**Summary of bulk modulus and Young's modulus across crystals of space group P-4m2**

Entries: 9 crystals of space group P-4m2. Columns: bulk modulus and Young's modulus, as calculated with PBEsol in VASP 6.6.1.

| crystal | bulk modulus (GPa) | Young's modulus (GPa) |
|---|---|---|
| TaW7 | 306.35 | 346 |
| AlInB2N4 | 243.37 | 352 |
| ZrTiNi2Sn2 | 135.27 | 192 |
| CdCuO2 | 130.56 | 86 |
| Gd2O3 | 112.00 | 121 |
| Zn2SO | 103.36 | 94 |
| BeCuS2 | 94.28 | 95 |
| Ga3InAs4 | 63.37 | 92 |
| Cd4TeSeS2 | 52.84 | 42 |

TaW7 has the highest bulk modulus (306.35 GPa), Cd4TeSeS2 the lowest (52.84 GPa). Where the Young's modulus is higher, the bulk modulus is higher in most cases. The comparison between BeCuS2 and CdCuO2 breaks the pattern. The Young's modulus is 95 GPa for BeCuS2 and 86 GPa for CdCuO2, but the bulk modulus of BeCuS2, 94.28 GPa, is lower than the 130.56 GPa found for CdCuO2.